Here we compare 9 crystals with the Heusler structure that contain gold. We calculate their Fermi velocities with r2SCAN, using VASP. The calculations start from crystal structures that PBEsol has already relaxed. Unlike the other columns, the mean atomic mass is not a calculated result but follows from the formula.

| crystal | mean atomic mass (u) | mean Fermi velocity (×10⁵ m/s) |
|---|---|---|
| TiNi2Au | 91 | 3.391 |
| AuPd2Ge | 121 | 6.978 |
| HfInAu2 | 172 | 8.527 |
| HfAlAu2 | 150 | 8.566 |
| HfGaAu2 | 161 | 8.658 |
| YInAu2 | 149 | 8.815 |
| MnAlAu2 | 119 | 9.254 |
| Ag2AuSn | 133 | 11.958 |
| CuAgAu2 | 141 | 12.973 |

The Fermi velocity is highest for CuAgAu2 and lowest for TiNi2Au: 12.973 ×10⁵ m/s against 3.391 ×10⁵ m/s. The Fermi velocity does not follow the mean atomic mass in any clear way across these crystals. In the series HfAlAu2 8.566 ×10⁵ m/s, HfGaAu2 8.658 ×10⁵ m/s, HfInAu2 8.527 ×10⁵ m/s, one element moves down a group, but the Fermi velocity neither rises nor falls all the way.